The table lists the density of states near the Fermi level and lattice parameter a of 12 crystals with the Heusler structure that contain gold, calculated with PBE in Quantum ESPRESSO.

```
crystal,DOS within 0.2 eV of the Fermi level (states/eV per atom),a (Å)
TiNi2Au,1.030,6.02
Zn2AgAu,0.244,6.35
AuPd2Bi,0.394,6.69
InAg2Au,0.280,6.72
LuInAu2,0.416,6.91
ScZn2Au,0.328,6.42
AlCu2Au,0.267,6.09
AuPd2Ge,0.603,6.38
Zn2CuAu,0.245,6.16
ZrCu2Au,0.588,6.30
MnAlAu2,0.406,6.39
Li2AgAu,0.265,6.28
```

At 1.030 states/eV per atom, the density of states near the Fermi level of TiNi2Au is the highest in the set. Zn2AgAu has the lowest, 0.244 states/eV per atom. These results do not tie the lattice parameter a to the density of states near the Fermi level in any consistent way.